**Effective hole mass, mean nearest-neighbour distance and effective electron mass across sheets that contain tellurium, as calculated**

Each of the 13 sheets that contain tellurium in this table has its effective hole mass, mean nearest-neighbour distance and effective electron mass from a PBE+D3(BJ) calculation run in GPAW.

\begin{tabular}{lrrrr}
\hline
crystal & form & hole mass (mₑ) & mean nearest-neighbour distance (Å) & electron mass (mₑ) \\
\hline
WTeS & 3 layers & 0.47 & 2.522 & 0.70 \\
GaIn3Te2Se2 & single layer & 0.27 & 2.650 & 0.18 \\
In4TeSe2S & single layer & 0.29 & 2.638 & 0.20 \\
GaIn3Te4 & single layer & 3.98 & 2.732 & 0.19 \\
In2TeSe & 3 layers & 1.25 & 2.747 & 0.13 \\
Hf3TeSe5 & single layer & 0.16 & 2.688 & 0.30 \\
GaTe & 4 layers & 1.04 & 2.564 & 0.26 \\
InSbTe2Se & single layer & 0.35 & 2.922 & 0.29 \\
InBi2SbTe6 & single layer & 0.30 & 3.009 & 0.33 \\
Sb2TeSeS & single layer & 0.56 & 2.850 & 0.11 \\
WMoTeSe3 & single layer & 0.60 & 2.560 & 0.54 \\
BiTeI & 2 layers & 0.84 & 3.115 & 0.31 \\
Bi2Te3 & 2 layers & 0.26 & 3.093 & 0.08 \\
\hline
\end{tabular}

Knowing the mean nearest-neighbour distance of a crystal here says little about its effective hole mass. Averaged over the 3 crystals that contain gallium, the effective hole mass comes to 1.76 mₑ. For the others it is 0.51 mₑ.